The band gaps shown here for 13 crystals of space group P-4m2 that contain tellurium were not measured but calculated, with PBE as implemented in SIESTA. The column for the mean atomic mass was determined by the formula of each compound, not by the calculations. Calculations of this kind did not establish whether all of these crystals could be made, and some of them existed only on paper.

| crystal | mean atomic mass (u) | band gap (eV) |
|---|---|---|
| Pb2TeSe | 155.2 | 0.503 |
| Hg2TeSe | 151.9 | 0.000 |
| Pt2PbTeS2 | 131.5 | 0.000 |
| HgZnTe2 | 130.3 | 0.344 |
| Hf2AlAsTe2 | 119.0 | 0.000 |
| ZnCdTe2 | 108.2 | 0.912 |
| Cd2TeS | 96.1 | 0.524 |
| LaScCo2Te2 | 92.8 | 0.578 |
| Zr2AlAsTe2 | 89.9 | 0.000 |
| MgMnTe2 | 83.6 | 1.821 |
| Zn2TeS | 72.6 | 1.113 |
| Mg4Te3Se | 69.9 | 2.232 |
| Mg2TeSe | 63.8 | 2.064 |

Averaged over the 3 crystals that contain magnesium, the band gap was 2.039 eV, compared with 0.397 eV for the remaining crystals. A tendency was apparent for the mean atomic mass to be lower in crystals whose band gap was larger. A comparison of Pb2TeSe and Hf2AlAsTe2 gave a contrary result: Pb2TeSe had a larger band gap (0.503 eV, against 0.000 eV for Hf2AlAsTe2), but its mean atomic mass was higher (155.2 u, against 119.0 u). The tendency was also broken by ZnCdTe2, whose band gap of 0.912 eV was larger than the 0.000 eV of Zr2AlAsTe2, even though its mean atomic mass was higher, at 108.2 u compared with 89.9 u for Zr2AlAsTe2.